**Single layers: band gap, ionisation energy and electron affinity**

Here are 12 single layers together with their band gap, ionisation energy and electron affinity. These values are calculated, not measured: the method is r2SCAN+rVV10, and the program is VASP. Keep in mind that the geometries come from an earlier relaxation with r2SCAN+D3(BJ).

```
crystal      band gap (eV)  ionisation energy (eV)  electron affinity (eV)
BaSnF4               4.515                   5.935                    1.42
ZrSn3S8              1.119                   6.961                    5.84
Sb2S3                1.543                   5.627                    4.08
Bi2Te2S              1.196                   5.674                    4.48
Ga2In4TeSe5          1.501                   5.755                    4.25
As2O3                4.461                   6.290                    1.83
SrBiS2F              1.110                   5.302                    4.19
HfSnS4               0.702                   6.918                    6.22
WMoS4                1.854                   6.055                    4.20
Ge3As2P              1.893                   5.684                    3.79
Al2GaTe3             1.992                   5.192                    3.20
Sb4Te5Se             0.741                   5.035                    4.29
```

Reading down the band gap column, BaSnF4 has the largest value at 4.515 eV, and HfSnS4 has the smallest at 0.702 eV. Now compare electron affinity with band gap. On the whole, the crystals with a larger electron affinity are the ones whose band gap is smaller. An exception appears with ZrSn3S8 and Sb4Te5Se. Although ZrSn3S8 has the larger electron affinity (5.84 eV against 4.29 eV), its band gap of 1.119 eV is larger than the 0.741 eV of Sb4Te5Se. Bi2Te2S and SrBiS2F also go against the tendency. The electron affinity of Bi2Te2S is larger (4.48 eV versus 4.19 eV), and still the band gap of Bi2Te2S, at 1.196 eV, is larger than that of SrBiS2F, at 1.110 eV. If we pick out the 6 crystals that contain sulfur, their mean band gap is 1.254 eV, compared with 2.517 eV for the remaining ones.